For 9 crystals that contain chromium, band gap on the k-point mesh, net spin moment per atom and formation energy were computed with VASP at the PBE+U level and are collected below. A gap below 0.1 eV counts as zero.

```
crystal               gap on the k-point mesh (eV)  net moment per atom (μB)  formation energy (eV/atom)
K2VCrF8 (P2/c)                                2.28                     0.417                      -3.158
LiMgCrF6 (P321)                               4.19                     0.333                      -3.369
RbZnCrF6 (Imma)                               3.20                     0.333                      -2.954
RbCrTlF6 (Imma)                               0.00                     0.308                      -2.744
Ba2MnCrO6 (Fm-3m)                             0.00                     0.100                      -2.448
Sr5Cr2BiO10 (I4/mmm)                          0.00                     0.000                      -2.673
Mg2CrPO6 (Cmcm)                               1.18                     0.000                      -2.698
Ca2CrSbO5 (Ima2)                              1.33                     0.000                      -2.574
Gd3CrBeS7 (P6_3)                              1.17                     0.000                      -1.869
```

On average, band gap on the k-point mesh is 2.42 eV for the 4 crystals that contain fluorine and 0.74 eV for the rest. In general, band gap on the k-point mesh falls as formation energy rises in this set. For Ca2CrSbO5 and RbCrTlF6, the trend is reversed: -2.574 eV/atom against -2.744 eV/atom in formation energy, but 1.33 eV against 0.00 eV in band gap on the k-point mesh, so the band gap on the k-point mesh of Ca2CrSbO5 is larger.